Calculated net spin moment per atom and work function of films with (100) faces

Calculations with vdW-DF-cx, performed in SIESTA, provide the net spin moment per atom and work function of 6 films with (100) faces, which are shown in the table. The crystal structures were relaxed beforehand with a different method, PBEsol.

```
crystal,crystal structure,film,net moment per atom (μB),work function (eV)
FeNi(100),P4/nmm,3.7 Å,1.72,4.08
Fe2TeSe(100),Pmmn,7.8 Å,0.66,4.40
CoCu(100),C2/m,16.2 Å,0.76,4.84
VPt3(100),I4/mmm,5.8 Å,0.35,4.96
TiVO4(100),P-42_1m,6.8 Å,0.16,5.22
NaNiO2(100),C2/m,7.5 Å,0.24,5.61
```

In general, the net spin moment per atom is smaller where the work function is larger, with some exceptions. Not every pair follows this rule. With 4.84 eV against 4.40 eV, CoCu(100) has a larger work function than Fe2TeSe(100), but its net spin moment per atom is larger: 0.76 μB compared with 0.66 μB. The largest net spin moment per atom in the table belongs to FeNi(100) (1.72 μB), while TiVO4(100) has the smallest (0.16 μB).